Crystals that contain caesium: minimum optical phonon frequency, volume per atom and maximum zone-centre phonon frequency without LO shift

We consider 8 crystals that contain caesium. Their minimum optical phonon frequency, volume per atom and maximum zone-centre phonon frequency without LO shift, given in the table, are results of PET-OMat-S calculations carried out in UPET. The mean atomic mass is given for reference. It is determined by the formula rather than by the calculations.

| crystal | structure | min. optical phonon at Γ (cm⁻¹) | volume per atom (Å³) | max. phonon at Γ, no LO shift (cm⁻¹) | mean atomic mass (u) |
|---|---|---|---|---|---|
| CsLaTaFeO6 | F-43m | -180.5 | 13.5 | 765 | 60.46 |
| CsAgMoS4 | F-43m | -73.0 | 44.9 | 483 | 66.42 |
| Cs3RbCl4 | Cmmm | 26.1 | 36.0 | 138 | 78.25 |
| Cs2Sn2Br3Cl3 | Pmmm | -98.8 | 38.5 | 222 | 84.93 |
| Cs2GePbBr6 | P4/mmm | -124.0 | 39.6 | 147 | 102.51 |
| CsRbSn2I6 | P4/mmm | -25.6 | 49.7 | 110 | 121.72 |
| CsBaI3 | cubic perovskite | -27.2 | 62.6 | 112 | 130.19 |
| Cs5Sr2Bi3 | I4/mmm | 20.3 | 53.1 | 101 | 146.67 |

In most cases, the crystals whose maximum zone-centre phonon frequency without LO shift is higher are those whose minimum optical phonon frequency is lower. Consider, as a counterexample, CsAgMoS4 and Cs2GePbBr6. The maximum zone-centre phonon frequency without LO shift is 483 cm⁻¹ for CsAgMoS4 and 147 cm⁻¹ for Cs2GePbBr6, whereas the minimum optical phonon frequency is -73.0 cm⁻¹ and -124.0 cm⁻¹, so the minimum optical phonon frequency of CsAgMoS4 is higher despite its higher maximum zone-centre phonon frequency without LO shift. Observe that some frequencies in the table carry a negative sign. By convention these represent imaginary frequencies, and they show that the structure is not stable in this form. Calculations such as these cannot tell us whether every crystal listed can actually be made, and some are known only on paper.